Below are 8 crystals that contain tin with their bulk modulus, volume per atom and shear modulus, calculated with r2SCAN+rVV10 using the unnamed code.

\begin{tabular}{lrrr}
\hline
crystal & bulk modulus (GPa) & volume per atom (Å³) & shear modulus (GPa) \\
\hline
MgZnSn2O6 (R3) & 169 & 11.25 & 71.3 \\
Zr2TiSnN4Cl4 (Fmm2) & 44 & 18.88 & 30.0 \\
Yb3SnO (Pm-3m) & 73 & 21.16 & 55.6 \\
LuSc3Au4Sn4 (P-43m) & 103 & 22.61 & 52.0 \\
MnSnSe4 (C2/m) & 34 & 23.76 & 17.8 \\
Ge3Sn (P-4m2) & 63 & 25.48 & 42.4 \\
SnPbTe2 (P4/mmm) & 46 & 33.00 & 29.2 \\
SnPb3Te4 (Pm-3m) & 45 & 33.61 & 28.1 \\
\hline
\end{tabular}

Ordering the crystals by rising volume per atom puts them roughly in order of falling shear modulus. LuSc3Au4Sn4 and Zr2TiSnN4Cl4 run the other way. The volume per atom of LuSc3Au4Sn4, at 22.61 Å³, is larger than the 18.88 Å³ of Zr2TiSnN4Cl4, yet the shear modulus of LuSc3Au4Sn4 is higher, at 52.0 GPa against 30.0 GPa. The largest volume per atom belongs to SnPb3Te4 (33.61 Å³), the smallest volume per atom to MgZnSn2O6 (11.25 Å³).